### Calculated bulk modulus, maximum zone-centre phonon frequency without LO shift and band gap of crystals that contain calcium

This table gives calculated bulk modulus, maximum zone-centre phonon frequency without LO shift and band gap for 7 crystals that contain calcium. The method is PBE, and the program is VASP.

| crystal | structure | bulk modulus (GPa) | max. phonon at Γ, no LO shift (cm⁻¹) | band gap (eV) |
|---|---|---|---|---|
| CaF2 | fluorite | 78.6 | 307 | 7.11 |
| CaMgC4 | Cm | 56.6 | 1881 | 2.09 |
| CaMgTeSe | R3m | 46.5 | 257 | 1.85 |
| CaCd2P2 | P-3m1 | 57.1 | 242 | 0.82 |
| Ca3SbN | Pm-3m | 57.6 | 303 | 0.41 |
| Na2CaIN | P4/mmm | 32.2 | 304 | 0.00 |
| CaLiAlP2 | Pmmm | 40.2 | 427 | 0.00 |

As a rule, though not without exceptions, a higher bulk modulus goes with a larger band gap in this table. The tendency does not hold for Ca3SbN and CaMgC4. The bulk modulus of Ca3SbN is higher (57.6 GPa against 56.6 GPa), but its band gap is smaller (0.41 eV against 2.09 eV).